# Crystals that contain magnesium: maximum zone-centre phonon frequency without LO shift, Debye temperature and formation energy

The table lists the maximum zone-centre phonon frequency without LO shift, Debye temperature and formation energy of 10 crystals that contain magnesium. All values were calculated with SevenNet-0 in SevenNet 0.13.0.

| crystal | max. phonon at Γ, no LO shift (cm⁻¹) | elastic Debye temperature (K) | formation energy (eV/atom) |
|---|---|---|---|
| MgSiO3 (Imm2) | 864 | 756.0 | -2.596 |
| MgZrAl2O6 (P4/mmm) | 872 | 750.7 | -2.660 |
| Mg4CdO5 (Immm) | 583 | 600.5 | -2.339 |
| Mg2HfSiO6 (R3) | 691 | 580.5 | -2.921 |
| MgZnGe2O6 (R3) | 663 | 538.0 | -1.880 |
| Mg5SeS4 (I4/mmm) | 296 | 428.9 | -1.368 |
| Mg4CuS5 (I4/mmm) | 297 | 422.3 | -1.111 |
| MgPdO2 (Pmna) | 562 | 340.1 | -1.494 |
| MgZn6CdS8 (P-42m) | 335 | 319.0 | -0.854 |
| MgZnCd2O4 (R3m) | 549 | 307.6 | -1.502 |

MgSiO3 has the highest Debye temperature in the table, at 756.0 K. MgZnCd2O4 has the lowest, at 307.6 K. Sorting by Debye temperature roughly sorts by formation energy in the opposite direction. The match is not exact.

Mg4CuS5 has a higher Debye temperature than MgZnCd2O4, at 422.3 K against 307.6 K. Yet its formation energy is higher, at -1.111 eV/atom against -1.502 eV/atom. The mean Debye temperature is 388.2 K for the 3 crystals that contain zinc. It is 554.1 K for the remaining ones. Not every crystal here is known to be makeable. Some of them exist only as calculations.